# Results for films with (110) faces: minimum direct gap and ionisation energy

In the table I have put together the minimum direct gap and ionisation energy of 10 films with (110) faces. I calculated every value myself in VASP 6.6.1 at the revTPSS level. The atomic positions and cell shapes come from a relaxation that I had done before with PBEsol.

<table>
<tr><th>crystal</th><th>crystal structure</th><th>film</th><th>minimum direct gap (eV)</th><th>ionisation energy (eV)</th></tr>
<tr><td>Cs2TiBr2Cl4(110)</td><td>Imm2</td><td>18.0 Å</td><td>1.93</td><td>6.2</td></tr>
<tr><td>Zn2SeS(110)</td><td>–</td><td>8 Å, S at the surface</td><td>2.17</td><td>5.9</td></tr>
<tr><td>InN(110)</td><td>zinc blende</td><td>3.5 Å</td><td>1.18</td><td>5.4</td></tr>
<tr><td>GaAs(110)</td><td>zinc blende</td><td>6.0 Å</td><td>0.91</td><td>5.0</td></tr>
<tr><td>Si(110)</td><td>diamond</td><td>11.5 Å, H-capped</td><td>0.94</td><td>4.8</td></tr>
<tr><td>SiGe(110)</td><td>zinc blende</td><td>7.8 Å, H-capped</td><td>1.21</td><td>4.7</td></tr>
<tr><td>NaSi2N3(110)</td><td>Cmc2_1</td><td>14.3 Å</td><td>3.45</td><td>4.4</td></tr>
<tr><td>InAlN2(110)</td><td>P4/mmm</td><td>4.4 Å</td><td>1.59</td><td>3.7</td></tr>
<tr><td>LaSO(110)</td><td>Cmce</td><td>8.0 Å</td><td>2.30</td><td>3.6</td></tr>
<tr><td>Rb2Ag5Br7(110)</td><td>–</td><td>14 Å, Rb at the surface</td><td>1.20</td><td>1.9</td></tr>
</table>

The minimum direct gap and the ionisation energy do not seem to be related in any clear way here. Of all the crystals in the table, Cs2TiBr2Cl4(110) has the highest ionisation energy (6.2 eV) and Rb2Ag5Br7(110) the lowest (1.9 eV). A similar minimum direct gap does not mean a similar ionisation energy here. InN(110) and Rb2Ag5Br7(110) have minimum direct gaps of 1.18 eV and 1.20 eV, but ionisation energies of 5.4 eV and 1.9 eV.